**Values of net spin moments per atom across crystals of space group Pm**

Using CP2K at the PBEsol level, we calculated the net spin moments per atom of 8 crystals of space group Pm. The table summarizes the results. Prior relaxation of the structures used PBE. The column of mean atomic mass is derived from the formula alone.

```
crystal      mean atomic mass (u)  net moment per atom (μB)
MnFe4Co3Pt2                 84.53                     2.087
MnCoBi2Sb2                 129.23                     0.400
MgMnTeO                     55.71                     0.046
MnCoBiSb3                  114.69                     0.367
MnCoBi3Sb                  143.76                     0.440
FeCo3Ni2P4                  47.39                     0.063
CoPtRu2Si4                  71.06                     0.045
Hf2Ti2VSi3                  73.49                     0.074
```

With 2.087 μB, MnFe4Co3Pt2 shows the largest net spin moment per atom. CoPtRu2Si4 shows the smallest, with 0.045 μB. A larger net spin moment per atom mostly goes with a higher mean atomic mass. Compared with MnCoBi2Sb2, MnFe4Co3Pt2 has a larger net spin moment per atom, 2.087 μB against 0.400 μB, and nevertheless a lower mean atomic mass, 84.53 u against 129.23 u. FeCo3Ni2P4 and CoPtRu2Si4 break the trend as well: the net spin moment per atom of FeCo3Ni2P4 is larger (0.063 μB against 0.045 μB), while its mean atomic mass is lower (47.39 u against 71.06 u). The 5 crystals that contain manganese have a mean net spin moment per atom of 0.668 μB, the others one of 0.061 μB.